The maximum atomic orbital moments of 8 crystals that contain carbon were computed with VASP, using PBEsol+SOC, and are shown in the following table. All structures come from a preceding relaxation carried out with PBEsol. The mean atomic mass in the table is not a result of the calculations. It follows directly from the formula.

| crystal | max. orbital moment of an atom (μB) | mean atomic mass (u) |
|---|---|---|
| Mn2FeAs6C6 (P-31m) | 0.01 | 45.82 |
| Mn2FeP6C6 (P-31m) | 0.05 | 28.24 |
| SmB5C (P4mm) | 1.69 | 30.92 |
| NiCN2 (Cmcm) | 0.08 | 24.68 |
| Fe6Ge2C (P-62m) | 0.06 | 54.70 |
| FeCN2 (Cmcm) | 0.07 | 23.97 |
| Mn2FeC6N6 (P-31m) | 0.00 | 21.46 |
| Gd2C (R-3m) | 0.01 | 108.84 |

The maximum atomic orbital moment does not follow the mean atomic mass in any clear way here. No crystal in the table exceeds the maximum atomic orbital moment of SmB5C, which is 1.69 μB, and none falls below that of Mn2FeC6N6, which is 0.00 μB.